**The maximum atomic spin moment and maximum gap near the Fermi level of point defects in crystals that contain oxygen**

Listed below are 12 point defects in crystals that contain oxygen together with their maximum atomic spin moment and maximum gap near the Fermi level, as calculated with PBEsol using SIESTA 5.4.2.

```
crystal      crystal structure                            defect  max. spin moment of an atom (μB)  max. gap near the Fermi level (eV)
Ba2H3NO6                 P-62m         K-doped, cell of 24 atoms                              0.15                                 2.7
LiScBi2O7                   C2                           14.3% N                              1.03                                 2.3
YCd2BiBr2O4                 Pm                           12.5% S                              0.56                                 2.5
ZrHfO4                    P2_1      Hf vacancy, cell of 23 atoms                              0.73                                 3.2
Sr4PtO6                   R-3c        Rh-doped, cell of 44 atoms                              0.51                                 2.0
TaNbO5                    P2/m         H-doped, cell of 28 atoms                              0.24                                 2.6
ZnSiO3                    Ibam                            25% In                              0.24                                 2.6
KH2Br3O                     Pc       K vacancy, cell of 27 atoms                              0.17                                 2.0
SnO2                  P4_2/mnm  F interstitial, cell of 25 atoms                              0.35                                 0.3
HfO2                  P4_2/nmc      Hf vacancy, cell of 23 atoms                              0.63                                 3.5
MoO3                    P2_1/c         Y-doped, cell of 32 atoms                              0.62                                 1.2
Li3AsO4                 Pmn2_1         N-doped, cell of 32 atoms                              0.79                                 2.8
```

No clear trend connects the maximum gap near the Fermi level with the maximum atomic spin moment among these crystals. With 3.5 eV, the maximum gap near the Fermi level of the Hf vacancy in HfO2 is the largest in the table. That of the F interstitial in SnO2, 0.3 eV, is the smallest.